# Density, mean nearest-neighbour distance and formation energy for a set of crystals of three elements

The following table covers 14 crystals of three elements. The density, mean nearest-neighbour distance and formation energy given there were calculated in SevenNet 0.13.0 with SevenNet-0. The column for mean atomic mass requires no calculation, since it follows from the formula.

<table>
<tr><th>crystal</th><th>structure</th><th>density (g/cm³)</th><th>mean nearest-neighbour distance (Å)</th><th>formation energy (eV/atom)</th><th>mean atomic mass (u)</th></tr>
<tr><td>La3ScO6</td><td>R3</td><td>5.749</td><td>2.2393</td><td>-3.4536</td><td>55.8</td></tr>
<tr><td>MgZn5O6</td><td>P3m1</td><td>4.999</td><td>2.0001</td><td>-1.6725</td><td>37.3</td></tr>
<tr><td>NiPdSi2</td><td>P2_1/m</td><td>6.687</td><td>2.3590</td><td>-0.5308</td><td>55.3</td></tr>
<tr><td>NaBiO2</td><td>R-3m</td><td>7.036</td><td>2.4657</td><td>-1.3454</td><td>66.0</td></tr>
<tr><td>TaVC2</td><td>P4/mmm</td><td>10.378</td><td>2.1334</td><td>-0.4945</td><td>64.0</td></tr>
<tr><td>BaMg2Pb2</td><td>P4/nmm</td><td>6.376</td><td>3.1027</td><td>-0.3713</td><td>120.1</td></tr>
<tr><td>Ge2Bi2Te5</td><td>Cm</td><td>6.583</td><td>2.9147</td><td>-0.1538</td><td>133.5</td></tr>
<tr><td>CsCaH3</td><td>cubic perovskite</td><td>2.955</td><td>2.5040</td><td>-0.4197</td><td>35.2</td></tr>
<tr><td>BaVS3</td><td>P6_3/mmc</td><td>4.207</td><td>2.5793</td><td>-1.3789</td><td>56.9</td></tr>
<tr><td>MgZn5O6</td><td>R3</td><td>4.998</td><td>1.9972</td><td>-1.6722</td><td>37.3</td></tr>
<tr><td>ZrSiO4</td><td>Cmmm</td><td>4.822</td><td>1.8522</td><td>-2.8268</td><td>30.6</td></tr>
<tr><td>Si2GeSn2</td><td>R3m</td><td>4.525</td><td>2.5562</td><td>0.1309</td><td>73.2</td></tr>
<tr><td>Zr4CN3</td><td>Cmmm</td><td>6.950</td><td>2.3149</td><td>-1.5376</td><td>52.4</td></tr>
<tr><td>In2CuAg</td><td>P3m1</td><td>8.079</td><td>2.7833</td><td>0.1105</td><td>100.3</td></tr>
</table>

Of the crystals in the table, BaMg2Pb2 has the largest mean nearest-neighbour distance, at 3.1027 Å, and ZrSiO4 has the smallest mean nearest-neighbour distance, at 1.8522 Å. The mean nearest-neighbour distance and the mean atomic mass tend to rise together: crystals with a larger mean nearest-neighbour distance mostly show a higher mean atomic mass. For CsCaH3 and TaVC2 the tendency is reversed. The mean nearest-neighbour distance is 2.5040 Å for CsCaH3 and 2.1334 Å for TaVC2, while the mean atomic mass is 35.2 u and 64.0 u, so that the mean atomic mass of CsCaH3 is lower despite its larger mean nearest-neighbour distance.